## Computed values of volume per atom and Poisson's ratio across crystals that contain bromine

Calculations with SevenNet-0+D3(BJ) in SevenNet 0.13.0 were carried out for 8 crystals that contain bromine. The table gives the resulting volume per atom and Poisson's ratio. The column for mean atomic mass is computed from the formula of each crystal and is independent of the method used.

| crystal | structure | mean atomic mass (u) | volume per atom (Å³) | Poisson's ratio |
|---|---|---|---|---|
| Ti2BrN2F | Pmm2 | 37.11 | 14.6 | 0.2667 |
| Hf2Ti2Br3N4Cl | Pm | 65.33 | 18.9 | 0.2576 |
| Sc2H3Br3 | R32 | 41.58 | 16.5 | 0.3452 |
| HfTiBr2N2 | P2_1/m | 69.03 | 19.3 | 0.2523 |
| BiSbBr6 | C2 | 101.27 | 33.7 | 0.3011 |
| Bi4BrCl3O4 | Amm2 | 90.51 | 19.1 | 0.2741 |
| CdBr2 | R-3m | 90.74 | 29.2 | 0.3082 |
| Sc2Br3F3 | R3 | 48.33 | 22.9 | 0.3179 |

Of the crystals in the table, Sc2H3Br3 has the highest Poisson's ratio at 0.3452, and HfTiBr2N2 the lowest at 0.2523. The Poisson's ratio and the volume per atom do not appear to be related in any systematic way here. Among the crystals in the table, 3 contain titanium. Their mean Poisson's ratio is 0.2589, while that of the rest is 0.3093.